### Surface energy and mean nearest-neighbour distance for a set of films that contain cobalt

Calculations with MACE-MPA-0 in MACE gave the surface energy and mean nearest-neighbour distance of 11 films that contain cobalt, which are listed in the table.

```
crystal         crystal structure    film  surface energy (J/m²)  mean nearest-neighbour distance (Å)
In4CoAu(11-20)               R-3m   4.5 Å                   0.69                                 2.68
AlCoAgPt(110)               F-43m   4.3 Å                   1.05                                 2.58
Fe3Co2Pt(010)                Cmmm  11.7 Å                   2.46                                 2.54
Co5Ir(010)                   Cmmm  21.0 Å                   2.69                                 2.49
ThGa4Co(110)                 Cmcm   4.0 Å                   1.12                                 2.48
AlCo(100)                    Pmmn   6.7 Å                   1.84                                 2.42
CoCu(11-20)               WC type   6.1 Å                   1.82                                 2.40
HfCo4Ge6(001)               I-42m   4.3 Å                   1.41                                 2.39
Co2W2BAs(100)              Pmn2_1   3.4 Å                   2.24                                 2.18
CoPdSeO(11-20)                R3m   7.9 Å                   0.35                                 2.07
Co2MoB4(001)                 Immm   6.2 Å                   2.46                                 1.92
```

The mean nearest-neighbour distance ranged from 1.92 Å for Co2MoB4(001) to 2.68 Å for In4CoAu(11-20). In this set, the mean nearest-neighbour distance did not follow the surface energy in any clear way.